Calculated longitudinal speed of sound and Poisson's ratio for crystals of four elements

The table below lists the longitudinal speed of sound and Poisson's ratio of 12 crystals of four elements, calculated with PET-OMAD-S in UPET.

| crystal | structure | longitudinal speed of sound (km/s) | Poisson's ratio |
|---|---|---|---|
| BeCdSeS | Pmm2 | 4.740 | 0.3131 |
| Y2ScAlN4 | R3m | 7.993 | 0.2439 |
| ZrHf2Nb2N5 | R3m | 6.534 | 0.2735 |
| HfTa2MoC4 | Pmm2 | 6.144 | 0.2800 |
| Hg2Pb6Se5S3 | Pm | 2.589 | 0.2883 |
| BeAg2SiS4 | C2 | 4.446 | 0.3862 |
| YSc2Al3N6 | C2/m | 9.152 | 0.2123 |
| Y6AlInN8 | P-42m | 5.789 | 0.3762 |
| YScAl2N4 | C2/m | 8.432 | 0.2560 |
| AlGaPN | P3m1 | 6.766 | 0.3068 |
| Ti2VCN2 | P-3m1 | 9.423 | 0.2517 |
| NbWMoSi6 | Fmm2 | 7.250 | 0.1977 |

In general, the Poisson's ratio is lower where the longitudinal speed of sound is higher. A counterexample is provided by Y6AlInN8 and Hg2Pb6Se5S3. The former has the higher longitudinal speed of sound, 5.789 km/s as opposed to 2.589 km/s, but the higher Poisson's ratio, 0.3762 as opposed to 0.2883. A comparison of group means shows that the 3 crystals that contain sulfur average 0.3292 in Poisson's ratio, and the others 0.2665. The highest Poisson's ratio in the table belongs to BeAg2SiS4 (0.3862), whereas the lowest Poisson's ratio is found for NbWMoSi6 (0.1977).